# Mean nearest-neighbour distance and surface energy of films that contain sodium

This entry covers 10 films that contain sodium. Their mean nearest-neighbour distance and surface energy were calculated with PET-OMat-S, using UPET.

```
crystal          crystal structure    film  mean nearest-neighbour distance (Å)  surface energy (J/m²)
NaHg(001)                     Cmcm   8.0 Å                                 3.15                    0.2
NaNdS2(11-20)                 R-3m   4.1 Å                                 2.67                    0.6
NaScO2(11-20)                 R-3m   7.9 Å                                 2.13                    1.4
NaBr(001)                rock salt   9.1 Å                                 2.98                    0.1
Na2Au2GePb(010)                 Cm   9.3 Å                                 2.76                    0.4
Na2S(001)                     Pnma  16.6 Å                                 2.75                    0.4
NaMnP(100)                  P4/nmm   5.6 Å                                 2.52                    0.9
Na4AgCl5(100)                 Immm   4.0 Å                                 2.63                    0.2
NaI(001)                 rock salt  12.8 Å                                 3.21                    0.1
Na6ZnSn2(010)                 C2/m   5.5 Å                                 2.89                    0.3
```

Crystals with a larger mean nearest-neighbour distance mostly have a lower surface energy. The tendency has exceptions. Compare Na2Au2GePb(010) with Na4AgCl5(100). The mean nearest-neighbour distance of Na2Au2GePb(010) is larger, at 2.76 Å versus 2.63 Å. Its surface energy, at 0.4 J/m² versus 0.2 J/m², is higher all the same.